## Crystals with the cubic perovskite structure that contain oxygen: lattice parameter a, elastic constant C44 and degree of spin polarisation near the Fermi level

This table gives the lattice parameter a, elastic constant C44 and degree of spin polarisation near the Fermi level of 6 crystals with the cubic perovskite structure that contain oxygen as calculated with PBE in VASP.

```
crystal,a (Å),C44 (GPa),degree of spin polarisation (%)
TiBiO3,3.967,31.11,3.91
RuPbO3,3.986,59.03,7.12
BaIrO3,4.083,72.16,23.37
InFeO3,3.797,69.70,50.25
YFeO3,3.776,61.43,68.48
CrPbO3,3.881,100.75,100.00
```

The elastic constant C44 spans from 31.11 GPa for TiBiO3 to 100.75 GPa for CrPbO3. In most pairs of crystals, the one with the higher degree of spin polarisation near the Fermi level also has the higher elastic constant C44. Compare YFeO3 with BaIrO3: although YFeO3 has the higher degree of spin polarisation near the Fermi level, 68.48 % as opposed to 23.37 %, its elastic constant C44 (61.43 GPa) is lower than that of BaIrO3 (72.16 GPa).